We report the volume per atom and density of 9 crystals of space group R-3m that contain ruthenium, calculated at the PBEsol level with SIESTA. Unlike the other columns, the mean atomic mass is determined by the formula and not by calculation.

| crystal | mean atomic mass (u) | volume per atom (Å³) | density (g/cm³) |
|---|---|---|---|
| Zr2NiRuSi2 | 66.40 | 17.3 | 6.4 |
| KRuF6 | 31.77 | 14.9 | 3.5 |
| TiRuBi2O6 | 66.29 | 12.3 | 9.0 |
| Hf2NiRuSi2 | 95.49 | 17.0 | 9.3 |
| AlRu | 64.03 | 13.9 | 7.7 |
| Ta2NiRuSi2 | 96.31 | 16.2 | 9.9 |
| CuRu | 82.31 | 12.6 | 10.8 |
| Ti2NiRuSi2 | 51.94 | 15.2 | 5.7 |
| ZrRuN2 | 55.08 | 10.4 | 8.8 |

On the whole, the data show a positive tendency, with a higher mean atomic mass mostly found alongside a higher density. Comparing ZrRuN2 with Zr2NiRuSi2 illustrates a departure from the trend. With a density of 8.8 g/cm³ against 6.4 g/cm³, ZrRuN2 might be expected to follow the pattern, yet its mean atomic mass of 55.08 u is lower than the 66.40 u found for Zr2NiRuSi2. The lower density of Zr2NiRuSi2 relative to ZrRuN2, despite its heavier atoms, arises entirely from its larger volume per atom (17.3 Å³ against 10.4 Å³). The series Ti2NiRuSi2 5.7 g/cm³, Zr2NiRuSi2 6.4 g/cm³, Hf2NiRuSi2 9.3 g/cm³ differs only in one element, taken from successive rows of the same group, and shows a steady increase in the density. CuRu shows the highest density of the set (10.8 g/cm³). At the other end lies KRuF6, with 3.5 g/cm³.